Shear modulus and density of crystals of space group Imm2 from calculation

The shear modulus and density shown in the table for 7 crystals of space group Imm2 are not measured but computed, using SevenNet-0 as implemented in SevenNet 0.13.0.

| crystal | shear modulus (GPa) | density (g/cm³) |
|---|---|---|
| FeCoPt | 46.6 | 13.31 |
| VNiPt | 49.2 | 12.92 |
| PtW3Si5 | 39.6 | 11.56 |
| VW3Si5 | 43.0 | 9.98 |
| Nb2AsP | 57.4 | 7.05 |
| Si3SnO8 | 129.7 | 5.02 |
| Si4Ge5Pb | 13.5 | 4.72 |

Si3SnO8 stands out with a shear modulus of 129.7 GPa, the highest in the table, while the shear modulus of Si4Ge5Pb, at 13.5 GPa, is the lowest. Knowing the shear modulus of a crystal in this table tells us little about its density, since the two are not related in any evident way.